The following table contains calculated values: the mean nearest-neighbour distance and density of 15 crystals of space group P-6m2 that contain ruthenium, obtained with MACE-MPA-0 in MACE.

| crystal | mean nearest-neighbour distance (Å) | density (g/cm³) |
|---|---|---|
| Al3Cu3Ru2 | 2.47 | 6.74 |
| ZrRuN2 | 2.20 | 8.32 |
| NiPdRu2Si2 | 2.42 | 9.13 |
| RuMoCN | 2.17 | 9.26 |
| Ru2GeO | 2.38 | 9.44 |
| Co2CuRu | 2.55 | 9.72 |
| LaDyRu6B3C | 2.33 | 9.79 |
| NbRu6Mo | 2.71 | 11.23 |
| CuRu3 | 2.64 | 11.24 |
| CoRu3 | 2.59 | 11.35 |
| CoRu7 | 2.63 | 11.73 |
| RhRu5 | 2.65 | 12.11 |
| RhRu3 | 2.66 | 12.12 |
| IrRu3 | 2.66 | 14.71 |
| PtRu | 2.69 | 16.63 |

The highest density is found for PtRu and the lowest for Al3Cu3Ru2. In general, a higher density goes together with a larger mean nearest-neighbour distance. An exception is RhRu5. Its density of 12.11 g/cm³ exceeds the 11.23 g/cm³ of NbRu6Mo, but its mean nearest-neighbour distance, 2.65 Å, is smaller than that of NbRu6Mo, 2.71 Å. Along CoRu3 11.35 g/cm³, RhRu3 12.12 g/cm³, IrRu3 14.71 g/cm³, where one element descends its group, the density rises steadily.